Crystals that contain phosphorus: calculated longitudinal speed of sound and maximum zone-centre phonon frequency without LO shift

For 9 crystals that contain phosphorus I calculated the longitudinal speed of sound and maximum zone-centre phonon frequency without LO shift with PET-OMAD-S, using UPET. The results are in the table. The mean atomic mass was not a result of the calculations but followed from the formula.

| crystal | structure | longitudinal speed of sound (km/s) | max. phonon at Γ, no LO shift (cm⁻¹) | mean atomic mass (u) |
|---|---|---|---|---|
| Al3PN2 | Imm2 | 9.25 | 651 | 23 |
| Ca4P2O | I4/mmm | 6.82 | 461 | 34 |
| Al3AsP2 | P-3m1 | 6.56 | 330 | 36 |
| Ga4B3P7 | Cm | 7.15 | 695 | 38 |
| Al4As2PN | R3m | 6.15 | 681 | 38 |
| Al4As3P | R3m | 5.97 | 430 | 45 |
| P2Se | I4_1/amd | 6.04 | 370 | 47 |
| Ga3InP4 | I-42m | 5.39 | 370 | 56 |
| In6Sb5P | P-3m1 | 3.32 | 164 | 111 |

There was a general tendency for a higher mean atomic mass to go with a lower longitudinal speed of sound. One exception was Ga4B3P7: its mean atomic mass was higher than that of Al3AsP2 (38 u against 36 u), yet its longitudinal speed of sound was higher (7.15 km/s against 6.56 km/s). In terms of longitudinal speed of sound, Al3PN2 was at the top with 9.25 km/s and In6Sb5P at the bottom with 3.32 km/s.